The table lists shear modulus, formation energy and minimum optical phonon frequency for 12 crystals of space group P3m1. All values were calculated with SevenNet-0 in SevenNet.

| crystal | shear modulus (GPa) | formation energy (eV/atom) | min. optical phonon at Γ (cm⁻¹) |
|---|---|---|---|
| Si7GeC8 | 119.8 | -0.1882 | 82 |
| Ta2VCN2 | 92.2 | -0.6999 | 70 |
| Al2SbAs | 22.2 | -0.3155 | 67 |
| Zr2Cr2SiC3 | 83.9 | -0.3822 | 61 |
| HfSi5C6 | 79.7 | -0.2246 | 56 |
| Si3Ge2Sn | 23.9 | 0.0565 | 56 |
| ScGaIn4N6 | 48.4 | -0.3048 | 48 |
| MgZn2SeS2 | 24.2 | -0.9467 | 33 |
| HfSi2C3 | 57.3 | -0.2017 | 31 |
| Co3Cu4Pt | 47.0 | 0.0627 | 29 |
| Al2GaBSb4 | 14.3 | 0.0923 | 27 |
| In2Au3SnBi3 | 7.2 | -0.1338 | 20 |

Crystals with a higher minimum optical phonon frequency mostly have a higher shear modulus too. One exception is Al2SbAs against HfSi2C3. Al2SbAs has the higher minimum optical phonon frequency (67 cm⁻¹ against 31 cm⁻¹), but its shear modulus is lower: 22.2 GPa against 57.3 GPa. Crystals that contain carbon, 5 of them, have a mean minimum optical phonon frequency of 60 cm⁻¹. The remaining ones have a mean of 40 cm⁻¹.